### Crystals of space group P6_3/mcm that contain tin: calculated lattice parameter c, formation energy and volume per atom

We calculated the lattice parameter c, formation energy and volume per atom of 6 crystals of space group P6_3/mcm that contain tin with PBE+U as implemented in VASP, and the table that follows reports the values obtained. The mean atomic mass listed for each crystal follows from its formula alone and does not come from the calculations.

| crystal | c (Å) | formation energy (eV/atom) | mean atomic mass (u) | volume per atom (Å³) |
|---|---|---|---|---|
| Gd5SnPb3 | 6.677 | -0.562 | 170 | 29.54 |
| Gd3Ho2Sn3 | 6.569 | -0.706 | 145 | 29.07 |
| Sm2Eu3Sn3 | 7.073 | -0.632 | 139 | 33.97 |
| Eu5AgSn3 | 7.006 | -0.513 | 136 | 33.74 |
| Eu5NiSn3 | 6.729 | -0.431 | 131 | 32.09 |
| Gd3Zr2AlSn3 | 6.202 | -0.537 | 115 | 25.12 |

Without a single exception, the crystals appear in the same sequence whether they are ordered by volume per atom or by lattice parameter c.